# Values of distance to the site's neighbours and change in volume per atom for point defects in crystals that contain tantalum

Below are 13 point defects in crystals that contain tantalum. Their distance to the site's neighbours and change in volume per atom come from calculations with r2SCAN+D3(BJ), run in VASP 6.6.1.

| crystal | crystal structure | defect | mean distance to neighbours (Å) | change in volume (%) |
|---|---|---|---|---|
| TaMoS4 | Pmmn | Se-doped, cell of 24 atoms | 2.565 | 1.0 |
| TaS2 | R3m | 12.5% Nb | 2.475 | 0.0 |
| Ta2CuS4 | P3m1 | N-doped, cell of 28 atoms | 1.938 | -1.5 |
| Ta2W2TeSe7 | Cm | Cl-doped, cell of 24 atoms | 2.535 | -0.9 |
| Ta3MoSe8 | Cm | 6.25% P | 2.432 | -0.4 |
| TaSe2 | P6_3/mmc | Sc-doped, cell of 24 atoms | 2.664 | 2.1 |
| Ta2Se3S | P3m1 | I-doped, cell of 24 atoms | 2.861 | 2.3 |
| TaWMo2S8 | P3m1 | 4.17% Sb | 2.921 | 1.4 |
| TaWSe2S2 | P-6m2 | P-doped, cell of 24 atoms | 2.388 | -0.5 |
| TaMo3S8 | P-6m2 | 12.5% N | 2.038 | -4.5 |
| Ta2Se | P4/nmm | Br-doped, cell of 24 atoms | 3.117 | 4.0 |
| ZrHfTa2Se8 | P2/m | 12.5% As | 2.607 | -0.2 |
| HfTaTe4 | P2/m | Bi-doped, cell of 24 atoms | 2.928 | 0.1 |

- The change in volume per atom and the distance to the site's neighbours tend to move together. A crystal with a larger change in volume per atom usually has a larger distance to the site's neighbours as well.
- Not every pair fits. Compare Sc-doped TaSe2 (change in volume per atom 2.1 %, distance to the site's neighbours 2.664 Å) with Bi-doped HfTaTe4 (change in volume per atom 0.1 %, distance to the site's neighbours 2.928 Å). The change in volume per atom is larger for Sc-doped TaSe2, and yet the distance to the site's neighbours is smaller.
- The distance to the site's neighbours is largest for Br-doped Ta2Se (3.117 Å) and smallest for N-doped Ta2CuS4 (1.938 Å).